### Point defects in crystals that contain silicon: density of states near the Fermi level and outward shift of the neighbours

Here are 12 point defects in crystals that contain silicon. For each one the table gives the density of states near the Fermi level and outward shift of the neighbours. These are calculated values, from LDA runs in CP2K 2026.2.

| crystal | crystal structure | defect | DOS within 0.4 eV of the Fermi level (states/eV per atom) | mean outward shift of neighbours (Å) |
|---|---|---|---|---|
| SiGe3Sn2 | P3m1 | Ge-on-Si antisite, cell of 24 atoms | 0.06 | 0.036 |
| SnGeSiC | P3m1 | Ge-on-Sn antisite, cell of 36 atoms | 0.07 | −0.136 |
| Si2GeSnC2 | Cm | Sn-on-Ge antisite, cell of 36 atoms | 0.11 | 0.113 |
| Si3Ge4Sn | P3m1 | Si vacancy (site 1 of 3), cell of 31 atoms | 0.16 | −0.080 |
| Si3Sn | P-6m2 | Sn vacancy, cell of 31 atoms | 0.17 | −0.775 |
| Si4Ge5Sn | R3m | Si vacancy (site 1 of 4), cell of 29 atoms | 0.20 | −0.257 |
| Si2C | P3m1 | C-on-Si antisite (next to 4 C), cell of 24 atoms | 0.22 | −0.220 |
| CoNi3Si8 | Pm-3m | Si-on-Ni antisite, cell of 24 atoms | 0.27 | 0.081 |
| SiGeSn | P3m1 | Sn vacancy (next to 4 Ge), cell of 23 atoms | 0.32 | −0.532 |
| CoSi2 | fluorite | Co-on-Si antisite, cell of 24 atoms | 0.40 | −0.018 |
| Si3Ge | R-3m | Ge vacancy, cell of 31 atoms | 0.48 | 0.030 |
| Zr4Co7Si6 | Im-3m | Zr vacancy, cell of 33 atoms | 0.49 | −0.084 |

Of all the crystals here, the Sn-on-Ge antisite in Si2GeSnC2 has the largest outward shift of the neighbours: 0.113 Å. At the other end sits the Sn vacancy in Si3Sn, with −0.775 Å. Knowing the outward shift of the neighbours of a crystal here does not help to guess its density of states near the Fermi level.